The isotopically pure lattice thermal conductivity at 300 K and Poisson's ratio of crystals that contain phosphorus

For each of 7 crystals that contain phosphorus, the table gives the isotopically pure lattice thermal conductivity at 300 K and Poisson's ratio as calculated with PET-MAD-S 1.6 in UPET. The calculations do not indicate whether all the crystals can be prepared, and some have so far existed only on paper.

```
crystal     structure  lattice thermal conductivity at 300 K, single isotopes (W/(m K))  Poisson's ratio
Al5SbAsP3         R3m                                                              29.2            0.262
Ga4As3P         P-43m                                                              31.7            0.234
AlGa5As2P4       P3m1                                                              29.0            0.241
In5As3P2          R3m                                                              25.3            0.309
Al3AsP2         I-4m2                                                              56.5            0.249
In5SbAsP3         R3m                                                              11.8            0.304
AlInSbP          Pmm2                                                              19.5            0.292
```

Where the Poisson's ratio is higher, the isotopically pure lattice thermal conductivity at 300 K is generally lower. The tendency does not hold for Al5SbAsP3 and AlGa5As2P4. Here the crystal with the higher Poisson's ratio, Al5SbAsP3 (0.262 against 0.241), has the higher isotopically pure lattice thermal conductivity at 300 K (29.2 W/(m K) against 29.0 W/(m K)). Of the crystals listed, 3 contain indium. Their mean Poisson's ratio is 0.302, compared with 0.246 for the others. The values of Poisson's ratio span the interval between Ga4As3P, with 0.234, and In5As3P2, with 0.309.